## Computed densities of states near the Fermi level of crystals that contain silver

This table holds calculated densities of states near the Fermi level for 15 crystals that contain silver. The calculations used WC and were run in FLEUR MaX-R8.1. The geometries come from a prior relaxation carried out with LDA. Mean atomic masses are taken from the formulas and are not calculated results.

| crystal | structure | mean atomic mass (u) | DOS within 0.2 eV of the Fermi level (states/eV per atom) |
|---|---|---|---|
| Mn6ZnAgN2 | P4/mmm | 53.1 | 0.80 |
| Ag2O3 | Pn-3m | 52.7 | 0.71 |
| Al6CuAg | P4/mmm | 41.7 | 0.36 |
| Ni4AgAuSn4 | Pm | 101.4 | 0.36 |
| Cu4AgAuSn4 | Pm | 103.4 | 0.35 |
| AgAuPd4Sn4 | Pm | 120.5 | 0.34 |
| NiAg5Sn2 | Pmm2 | 104.4 | 0.33 |
| MgAg | R-3m | 66.1 | 0.32 |
| Ag3Pd2 | P4/mmm | 107.3 | 0.31 |
| InAg6Sn | P4/mmm | 110.1 | 0.30 |
| In2Cu3Ag3 | Pm | 93.0 | 0.29 |
| Al2Cu3Ag3 | Pm | 71.0 | 0.27 |
| Cu3Ag3Sn2 | Pm | 94.0 | 0.26 |
| RbAgF3 | cubic perovskite | 50.1 | 0.26 |
| AlAg | WC type | 67.4 | 0.23 |

The highest density of states near the Fermi level in the table belongs to Mn6ZnAgN2 (0.80 states/eV per atom), the lowest to AlAg (0.23 states/eV per atom). There is no clear trend linking the density of states near the Fermi level to the mean atomic mass in these results.